### Debye temperature, maximum zone-centre phonon frequency without LO shift, shear modulus and volume per atom of crystals of space group C222

Here we look at 10 crystals of space group C222. For each one, the table gives the Debye temperature, maximum zone-centre phonon frequency without LO shift, shear modulus and volume per atom, calculated with PET-OMat-S using UPET.

```
crystal	elastic Debye temperature (K)	max. phonon at Γ, no LO shift (cm⁻¹)	shear modulus (GPa)	volume per atom (Å³)
ZrTaV2Si8	592.41	449	110.4	14.3
ZrTaNb2Si8	577.18	411	117.5	15.2
ZnBeCd3Te4Se	197.97	398	18.8	30.6
Ta2NbSi6	545.57	395	129.0	14.7
Zr3TaSi8	529.79	374	96.5	16.1
Si11Ge	470.14	316	42.1	15.6
Al8Cu3Pt	265.55	310	20.8	15.4
TaV2Ge6	426.38	268	88.8	15.4
NiAgSn8	148.06	167	12.3	25.1
CuAuSn8	133.42	150	10.6	25.6
```

Among these crystals, the shear modulus is highest for Ta2NbSi6, where it reaches 129.0 GPa. It is lowest for CuAuSn8, at 10.6 GPa. As a rule, crystals with a higher shear modulus also have a higher Debye temperature, though the rule does not hold in every case. One exception is given by Ta2NbSi6 and ZrTaV2Si8, with values of shear modulus of 129.0 GPa and 110.4 GPa and values of Debye temperature of 545.57 K and 592.41 K. Here the crystal with the higher shear modulus, Ta2NbSi6, has the lower Debye temperature. We can split the table into two groups. The 5 crystals that contain tantalum have an average shear modulus of 108.4 GPa, and the other crystals average 20.9 GPa.